### Computed elastic constant C33, mean nearest-neighbour distance and elastic constant C12 of crystals that contain selenium

The table below contains 7 crystals that contain selenium. For each of them it gives the elastic constant C33, mean nearest-neighbour distance and elastic constant C12, which were calculated with HISS using the unnamed code.

| crystal | structure | C33 (GPa) | mean nearest-neighbour distance (Å) | C12 (GPa) |
|---|---|---|---|---|
| LiGaSe2 | I-42d | 61.10 | 2.434 | 26 |
| Mg2AlAgSe4 | I-42m | 66.08 | 2.467 | 47 |
| MgAg2SiSe4 | I-42m | 70.05 | 2.410 | 48 |
| InAgSe2 | R-3m | 92.89 | 2.790 | 48 |
| MgCu2SiSe4 | I-42m | 81.09 | 2.355 | 56 |
| Zn2SeO | P-4m2 | 108.32 | 2.170 | 70 |
| Cd2SeO | P-4m2 | 71.25 | 2.370 | 71 |

Of all crystals in the table, InAgSe2 has the largest mean nearest-neighbour distance (2.790 Å) and Zn2SeO the smallest (2.170 Å). Looking at the elastic constant C12 and the mean nearest-neighbour distance side by side, one tends to fall as the other rises. Not every pair follows the trend. InAgSe2, whose elastic constant C12 is higher than that of LiGaSe2 (48 GPa versus 26 GPa), has a mean nearest-neighbour distance of 2.790 Å, which is larger than the 2.434 Å found for LiGaSe2.